Computed Poisson's ratio, transverse speed of sound, shear modulus and longitudinal speed of sound of crystals that contain nitrogen

The table lists 6 crystals that contain nitrogen together with their Poisson's ratio, transverse speed of sound, shear modulus and longitudinal speed of sound. All values were calculated with LDA in ABINIT 10.8.3.

```
crystal               Poisson's ratio  transverse speed of sound (km/s)  shear modulus (GPa)  longitudinal speed of sound (km/s)
ScAlN2 (R-3m)                    0.22                             6.257                  172                               10.42
GaAlN2 (R-3m)                    0.21                             5.629                  191                                9.27
ScAl2N3 (I-4m2)                  0.33                             4.573                   72                                9.08
InAlN2 (R-3m)                    0.24                             4.532                  143                                7.75
LiZnN (half-Heusler)             0.21                             4.412                  102                                7.27
Sr6BiSbN2 (Fm-3m)                0.18                             2.795                   44                                4.49
```

For the shear modulus, the two ends of the range are GaAlN2 and Sr6BiSbN2. GaAlN2 sits at the top with 191 GPa, and Sr6BiSbN2 sits at the bottom with 44 GPa. The shear modulus and the transverse speed of sound tend to move together. A crystal with a higher shear modulus usually has a higher transverse speed of sound as well. GaAlN2 and ScAlN2 go against this tendency. GaAlN2 has the higher shear modulus of the two (191 GPa and 172 GPa), but its transverse speed of sound of 5.629 km/s is lower than that of ScAlN2, which is 6.257 km/s.